Calculated minimum direct gaps for crystals that contain silicon

The minimum direct gaps of 16 crystals that contain silicon were calculated with WC, using GPAW 26.7.0, and are given in the table. Geometries come from an earlier relaxation with r2SCAN. Mean atomic mass is taken from the formula alone.

```
crystal             minimum direct gap (eV)  mean atomic mass (u)
FeSi (P2_13)                            0.2                    42
Si5GeN8 (Pm)                            4.2                    23
ZrSi2GeO8 (Imm2)                        2.7                    29
LiSi2N3 (Cmc2_1)                        5.5                    18
Si2Ge (I4_1/amd)                        0.4                    43
Si5GeP8 (Cc)                            0.5                    33
Si2SnN4 (P2_1/m)                        2.3                    33
TiSiC2 (P3m1)                           1.3                    25
SiPb2Se4 (P2_1/c)                       1.8                   108
LuNbSiGeO8 (I-4m2)                      3.1                    41
ZnSiPbSe4 (I-4)                         1.4                    88
HfSi2N4 (P2_1/m)                        2.3                    42
YNbSiGeO8 (I-4m2)                       3.0                    34
In4SiO8 (C2/m)                          1.4                    47
SiC (P6_3mc)                            3.3                    20
Al2SiGeO7 (Cm)                          3.8                    24
```

LiSi2N3 has the largest minimum direct gap at 5.5 eV. FeSi has the smallest minimum direct gap at 0.2 eV. Crystals with a higher mean atomic mass mostly have a smaller minimum direct gap, with some exceptions. One exception: the mean atomic mass of LuNbSiGeO8 is higher than that of TiSiC2, 41 u against 25 u, yet its minimum direct gap, 3.1 eV, is larger than 1.3 eV.